### Crystals of two elements compared by density of states near the Fermi level and net spin moment per atom

Calculations with PBE in FLEUR MaX-R8.1 provide the density of states near the Fermi level and net spin moment per atom of the 13 crystals of two elements shown in the table below.

| crystal | structure | DOS within 0.2 eV of the Fermi level (states/eV per atom) | net moment per atom (μB) |
|---|---|---|---|
| CrO2 | P4_2/mnm | 0.238 | 0.7 |
| Al3Co | P-3m1 | 0.543 | 0.1 |
| CoAg3 | P-6m2 | 0.713 | 0.4 |
| CrSe | wurtzite | 0.720 | 2.0 |
| FeGe | P6/mmm | 0.764 | 0.7 |
| FeNi2 | Cmmm | 0.820 | 1.4 |
| ZrCo | CsCl type | 0.846 | 0.5 |
| CrC | rock salt | 0.985 | 0.7 |
| Fe7Ni | Cmmm | 1.000 | 2.1 |
| CoPt | P4/mmm | 1.131 | 1.1 |
| Mn3Fe5 | Im-3m | 1.180 | 1.7 |
| Mn3Pt | Cu3Au type | 1.194 | 0.6 |
| NiPt | I4_1/amd | 1.447 | 0.5 |

The table offers no clear connection between the net spin moment per atom of a crystal and its density of states near the Fermi level.